We calculated the Fermi velocity, volume per atom, density and formation energy for 11 crystals that contain oxygen with LDA in GPAW. The results are given in the table.

| crystal | structure | mean Fermi velocity (×10⁵ m/s) | volume per atom (Å³) | density (g/cm³) | formation energy (eV/atom) |
|---|---|---|---|---|---|
| CuPbO2 | P4/mmm | 4.68 | 13.0 | 9.7 | −0.93 |
| SrCuO2 | P4/mmm | 6.82 | 12.5 | 6.1 | −2.01 |
| MnZnO2 | P-6m2 | 3.12 | 11.4 | 5.5 | −1.32 |
| CaCuO2 | P4/mmm | 6.75 | 11.1 | 5.1 | −2.08 |
| CdCuO2 | P4/mmm | 6.29 | 10.9 | 7.9 | −0.89 |
| MgCuO2 | P-6m2 | 3.09 | 10.4 | 4.8 | −1.82 |
| NbO2 | fluorite | 2.03 | 9.7 | 7.1 | −2.79 |
| IrO2 | fluorite | 4.56 | 9.5 | 13.1 | −0.78 |
| FeO | rock salt | 3.04 | 9.2 | 6.5 | −0.98 |
| Fe2CO | R-3m | 1.96 | 8.2 | 7.1 | −0.41 |
| LiO | rock salt | 2.66 | 7.8 | 2.4 | −1.11 |

- On the whole, the Fermi velocity was higher where the volume per atom was larger.
- For CuPbO2 compared with CaCuO2, the tendency was reversed. The volume per atom was 13.0 Å³ against 11.1 Å³, while the Fermi velocity was 4.68 ×10⁵ m/s against 6.75 ×10⁵ m/s, so CuPbO2 had the larger volume per atom and still the lower Fermi velocity.
- Reading down the column, we found the highest Fermi velocity for SrCuO2 (6.82 ×10⁵ m/s) and the lowest Fermi velocity for Fe2CO (1.96 ×10⁵ m/s).